TPSS calculations performed in VASP 6.6.1 provide the formation energy, band gap, density and volume per atom of the 12 crystals that contain lead collected here.

```
crystal           structure  formation energy (eV/atom)  band gap (eV)  density (g/cm³)  volume per atom (Å³)
SiSn2Pb               P-4m2                       0.257            0.0              5.9                  33.2
CaTi2PbO6             I-42m                      -2.779            1.9              6.2                  11.8
Pb2SeS3                Fmm2                      -0.347            0.0              6.7                  24.5
PbSeS                  Ima2                      -0.355            0.0              6.9                  25.3
Pb4SeS3               Pm-3m                      -0.567            0.4              7.6                  27.4
ScNbPb2O6              Pmm2                      -2.338            2.4              7.7                  13.9
PbZrO3     cubic perovskite                      -2.502            2.4              8.0                  14.4
PbTiO3                 P4mm                      -2.383            1.6              8.1                  12.5
ScPb2BiO6              Amm2                      -1.656            0.0              8.5                  14.9
ScTaPb2O6             Fm-3m                      -2.398            2.6              9.0                  13.6
Ag3Pb            Cu3Au type                       0.085            0.0             11.2                  19.7
RhPb                 P6/mmm                      -0.033            0.0             12.2                  21.1
```

Formation energy and volume per atom are positively correlated in this set: crystals whose formation energy is higher mostly have a larger volume per atom. One exception concerns Ag3Pb and Pb4SeS3. The formation energy is higher for Ag3Pb (0.085 eV/atom) than for Pb4SeS3 (-0.567 eV/atom), whereas the volume per atom is smaller for Ag3Pb (19.7 Å³) than for Pb4SeS3 (27.4 Å³). A further deviation concerns PbTiO3. Its formation energy is higher than that of PbZrO3 (-2.383 eV/atom against -2.502 eV/atom), but its volume per atom is nevertheless smaller, at 12.5 Å³ compared with 14.4 Å³ for PbZrO3. Among these crystals, SiSn2Pb has the largest volume per atom (33.2 Å³) and CaTi2PbO6 the smallest volume per atom (11.8 Å³). The mean volume per atom is 13.5 Å³ for the 6 crystals that contain oxygen and 25.2 Å³ for all other crystals in the table.